Logged here are 8 films with (111) faces with their mean nearest-neighbour distance and work function, computed at the PBE level using SIESTA 5.4.2.

```json
[
  {"crystal": "In3Sn(111)", "crystal structure": "–", "film": "9 Å, Sn at the surface", "mean nearest-neighbour distance (Å)": 3.1656, "work function (eV)": 3.90},
  {"crystal": "Nb3Sn(111)", "crystal structure": "Cu3Au type", "film": "4.8 Å", "mean nearest-neighbour distance (Å)": 2.7778, "work function (eV)": 4.24},
  {"crystal": "NiAu3(111)", "crystal structure": "Cu3Au type", "film": "6.9 Å", "mean nearest-neighbour distance (Å)": 2.7853, "work function (eV)": 5.07},
  {"crystal": "Y2In3Pd3(111)", "crystal structure": "–", "film": "11 Å, Pd at the surface", "mean nearest-neighbour distance (Å)": 2.8777, "work function (eV)": 3.00},
  {"crystal": "Sr6CaY(111)", "crystal structure": "–", "film": "14 Å, Y at the surface", "mean nearest-neighbour distance (Å)": 3.8405, "work function (eV)": 1.24},
  {"crystal": "Al(111)", "crystal structure": "fcc", "film": "20.9 Å", "mean nearest-neighbour distance (Å)": 2.8493, "work function (eV)": 3.84},
  {"crystal": "In(111)", "crystal structure": "bcc", "film": "6.6 Å", "mean nearest-neighbour distance (Å)": 3.2228, "work function (eV)": 3.60},
  {"crystal": "PdPt3(111)", "crystal structure": "Cu3Au type", "film": "4.6 Å", "mean nearest-neighbour distance (Å)": 2.7573, "work function (eV)": 5.46}
]
```

Of the crystals listed, PdPt3(111) has the largest work function, at 5.46 eV, whilst Sr6CaY(111) has the smallest, at 1.24 eV. Taken across the table, the crystals with the larger mean nearest-neighbour distance mostly show the smaller work function. It does not hold for In3Sn(111) against Y2In3Pd3(111): mean nearest-neighbour distance 3.1656 Å against 2.8777 Å, but work function 3.90 eV against 3.00 eV, so the work function of In3Sn(111) is larger.